The volume per atom, density, maximum zone-centre phonon frequency without LO shift and formation energy given below for 18 crystals that contain tin were obtained from rVV10 calculations performed with the unnamed plane-wave code.

| crystal | structure | volume per atom (Å³) | density (g/cm³) | max. phonon at Γ, no LO shift (cm⁻¹) | formation energy (eV/atom) |
|---|---|---|---|---|---|
| SnPbTeC | R3m | 30.8 | 6.28 | 526 | 0.747 |
| HfSiSnC | R3m | 17.9 | 7.84 | 700 | 0.264 |
| Ge7SnTe8 | Cm | 30.0 | 5.71 | 150 | −0.126 |
| GeSnSe4 | P-3m1 | 25.2 | 5.58 | 244 | −0.174 |
| ReSnS4 | P-6m2 | 20.8 | 5.76 | 382 | −0.240 |
| SnSb2Te2Se2 | R3m | 31.4 | 5.87 | 170 | −0.250 |
| SnBiSbSe4 | R3m | 28.9 | 6.28 | 178 | −0.364 |
| GeSnS4 | P-3m1 | 22.0 | 4.02 | 353 | −0.370 |
| CdSnS2 | P-6m2 | 31.2 | 3.93 | 288 | −0.409 |
| Sn3Se2S4 | P-3m1 | 24.7 | 4.80 | 315 | −0.420 |
| WSnS4 | P-6m2 | 20.8 | 5.74 | 387 | −0.449 |
| Ge7SnS8 | Cm | 22.7 | 4.04 | 305 | −0.456 |
| Sn3SeS5 | R3 | 24.2 | 4.54 | 304 | −0.462 |
| SnSe | Pnma | 28.8 | 5.69 | 173 | −0.470 |
| Pt2Sn3S10 | C2/m | 22.3 | 5.29 | 327 | −0.493 |
| NbSn2S6 | P-3m1 | 22.4 | 4.31 | 349 | −0.677 |
| NbMo2SnS8 | P-6m2 | 20.0 | 4.56 | 412 | −0.760 |
| Ca2TiSnO6 | P4mm | 13.6 | 4.17 | 806 | −2.788 |

The maximum zone-centre phonon frequency without LO shift ranges from 150 cm⁻¹ for Ge7SnTe8 to 806 cm⁻¹ for Ca2TiSnO6. Crystals with a higher maximum zone-centre phonon frequency without LO shift generally have a smaller volume per atom, although the trend is not without exceptions. A comparison of SnPbTeC and Ge7SnS8 runs against this tendency. SnPbTeC has the higher maximum zone-centre phonon frequency without LO shift of the two (526 cm⁻¹ against 305 cm⁻¹), while its volume per atom (30.8 Å³) is larger than that of Ge7SnS8 (22.7 Å³). Averaged over the 6 crystals that contain selenium, the maximum zone-centre phonon frequency without LO shift is 231 cm⁻¹. For the other crystals the average is 415 cm⁻¹.